Crystals that contain lithium: mean nearest-neighbour distance and Young's modulus

The table lists the mean nearest-neighbour distance and Young's modulus of 7 crystals that contain lithium, calculated with PET-OMAD-S in UPET 0.3.1.

```
crystal	structure	mean nearest-neighbour distance (Å)	Young's modulus (GPa)
Li7SbO6	R3	1.9179	148.28
LiMg	CsCl type	2.9518	38.33
LiYZnP2	Pmmm	2.5471	111.05
LiAg7	Fm-3m	2.8482	97.61
K4Li4Se3S	I4mm	2.7869	39.21
LiZnPt2	P4/mmm	2.5630	153.26
BaLiSb	P6_3/mmc	3.0768	56.03
```

BaLiSb has the largest mean nearest-neighbour distance in the table, 3.0768 Å. Li7SbO6 has the smallest mean nearest-neighbour distance, 1.9179 Å. Where the Young's modulus is higher, the mean nearest-neighbour distance tends to be smaller. LiAg7 breaks this tendency: its Young's modulus is higher than that of K4Li4Se3S (97.61 GPa against 39.21 GPa), yet its mean nearest-neighbour distance is larger (2.8482 Å against 2.7869 Å).